The following table gives calculated values for the formation energy, mean nearest-neighbour distance and minimum direct gap of 12 crystals of space group C2/m that contain selenium. The calculations were carried out in VASP 6.6.1 with PBE+D3(BJ). The column of mean atomic masses requires no calculation of this kind, since it is determined by the formula alone.

| crystal | formation energy (eV/atom) | mean nearest-neighbour distance (Å) | mean atomic mass (u) | minimum direct gap (eV) |
|---|---|---|---|---|
| Cs2SiSe4 | -0.8836 | 2.66 | 87.1 | 1.9 |
| Mo2SeS3 | -0.9221 | 2.42 | 61.2 | 1.4 |
| W2Se3S | -0.6499 | 2.47 | 106.1 | 1.3 |
| Mo2Se3S | -0.7575 | 2.46 | 76.8 | 1.2 |
| InSb2Se4Br | -0.4627 | 2.69 | 94.3 | 1.0 |
| GaIn2Se3 | -0.4691 | 2.60 | 89.4 | 1.0 |
| Pt2SnSe6 | -0.3857 | 2.55 | 109.2 | 0.8 |
| BiSe2 | -0.3110 | 2.65 | 122.3 | 0.7 |
| HfPt2Se6 | -0.6432 | 2.55 | 115.8 | 0.6 |
| PSeS | -0.0160 | 2.21 | 47.3 | 0.6 |
| AsPSe3 | -0.0629 | 2.47 | 68.6 | 0.4 |
| BiSbTeSe2 | -0.2541 | 2.89 | 123.3 | 0.3 |

The table suggests a connection between mean atomic mass and mean nearest-neighbour distance. Crystals with a higher mean atomic mass usually show a larger mean nearest-neighbour distance as well. The trend does not hold for Pt2SnSe6 and Cs2SiSe4. Although the mean atomic mass of Pt2SnSe6 is higher (109.2 u compared with 87.1 u), its mean nearest-neighbour distance of 2.55 Å is smaller than the 2.66 Å of Cs2SiSe4.